**Calculated band gap, formation energy and volume per atom for crystals of space group P2_1/c**

The table lists band gap, formation energy and volume per atom for 11 crystals of space group P2_1/c, calculated with r2SCAN in VASP 6.6.1. The atomic mass column is taken from the formula and was not calculated.

\begin{tabular}{lrrrr}
\hline
crystal & mean atomic mass (u) & band gap (eV) & formation energy (eV/atom) & volume per atom (Å³) \\
\hline
PdPtTe4 & 135.3 & 0.000 & -0.29 & 24.63 \\
HgP2 & 87.5 & 0.291 & 0.02 & 23.21 \\
TaSN & 75.7 & 0.330 & -1.04 & 13.58 \\
TaNO & 70.3 & 2.320 & -2.20 & 10.72 \\
Al4RuOs & 66.5 & 0.000 & -0.61 & 13.88 \\
CdP2 & 58.1 & 0.732 & -0.19 & 23.47 \\
ZnP2 & 42.4 & 0.983 & -0.33 & 19.57 \\
ZnNiS4 & 42.1 & 0.000 & -0.40 & 16.06 \\
YNbO4 & 41.0 & 2.576 & -3.41 & 13.12 \\
CaMg2WO6 & 36.9 & 3.420 & -2.81 & 11.54 \\
LiBO2 & 12.4 & 6.354 & -2.59 & 9.14 \\
\hline
\end{tabular}

- In most cases a larger volume per atom comes with a smaller band gap.
- The comparison between CdP2 and Al4RuOs breaks the pattern. The volume per atom is 23.47 Å³ for CdP2 and 13.88 Å³ for Al4RuOs, but the band gap of CdP2, 0.732 eV, is larger than the 0.000 eV found for Al4RuOs.
- HgP2 against ZnNiS4 breaks the tendency too. The volume per atom of HgP2 is larger (23.21 Å³ vs. 16.06 Å³), but its band gap, 0.291 eV, is larger than the 0.000 eV of ZnNiS4.
- Along ZnP2 0.983 eV, CdP2 0.732 eV, HgP2 0.291 eV, one element moves down its group and the band gap falls at each step.